This entry lists 8 films with (110) faces together with their mean nearest-neighbour distance, surface energy, density of states near the Fermi level and work function, which I obtained from LDA calculations in VASP.

```
crystal       crystal structure    film  mean nearest-neighbour distance (Å)  surface energy (J/m²)  DOS within 0.2 eV of the Fermi level (states/eV per atom)  work function (eV)
Cu(110)                     fcc   6.2 Å                                2.413                    2.1                                                        0.3               4.693
Nb(110)                     bcc  11.5 Å                                2.748                    2.4                                                        1.3               4.790
HgPd(110)                P4/mmm  12.7 Å                                2.779                    1.2                                                        0.3               4.855
TaMo4(110)                 I4/m   9.9 Å                                2.601                    3.5                                                        0.7               4.195
AlRe2B2(110)               Cmmm   8.8 Å                                2.074                    3.2                                                        0.6               5.104
TmZn(110)             CsCl type   4.9 Å                                2.857                    1.1                                                        5.4               3.376
Li(110)                     fcc   6.1 Å                                2.937                    0.6                                                        0.6               3.146
MnRh(110)             CsCl type  12.5 Å                                2.516                    2.4                                                        1.1               5.013
```

As a rule, a higher surface energy goes with a smaller mean nearest-neighbour distance in this table. Compare TaMo4(110) with Cu(110): the first has the higher surface energy (3.5 J/m² against 2.1 J/m²) and still the larger mean nearest-neighbour distance (2.601 Å against 2.413 Å). The mean nearest-neighbour distance ranges from 2.074 Å for AlRe2B2(110) to 2.937 Å for Li(110).